## Calculated distance to the site's neighbours and change in volume per atom of point defects in crystals that contain niobium

Listed below are the distance to the site's neighbours and change in volume per atom of 11 point defects in crystals that contain niobium. All values were obtained from MACE-MPA-0 calculations in MACE.

| crystal | crystal structure | defect | mean distance to neighbours (Å) | change in volume (%) |
|---|---|---|---|---|
| Nb3Sn | Pm-3n | 25% As | 2.89 | -2.5 |
| Ta2NbGe6 | C222 | 4.17% Si | 2.77 | -0.5 |
| NbSn2 | Fddd | 12.5% Sb | 3.40 | -0.5 |
| ScNb2VB4 | Amm2 | Cr-doped, cell of 32 atoms | 2.30 | -0.3 |
| NbP | NiAs type | 12.5% O | 2.59 | -0.2 |
| NbAu3Se3S | R3m | W-doped, cell of 32 atoms | 2.42 | -0.2 |
| YNbB4 | Pmmm | Hf-doped, cell of 24 atoms | 2.55 | 0.7 |
| TaNb2P3 | Fdd2 | 16.7% Zr | 2.57 | 1.0 |
| TiTa2NbCo8 | P3m1 | 12.5% Al | 2.40 | 1.9 |
| Ta3NbN4 | Pm | 16.7% Zr | 2.17 | 2.9 |
| NbInO4 | P2/c | Se-doped, cell of 24 atoms | 2.48 | 6.7 |

Of the crystals in the table, NbSn2 with 12.5% Sb has the largest distance to the site's neighbours (3.40 Å) and Ta3NbN4 with 16.7% Zr the smallest distance to the site's neighbours (2.17 Å). The change in volume per atom tends to decrease as the distance to the site's neighbours increases: crystals whose distance to the site's neighbours is larger mostly have a smaller change in volume per atom. TaNb2P3 with 16.7% Zr and Cr-doped ScNb2VB4 do not follow this trend. TaNb2P3 with 16.7% Zr has the larger distance to the site's neighbours (2.57 Å against 2.30 Å), but its change in volume per atom is larger (1.0 % against -0.3 %).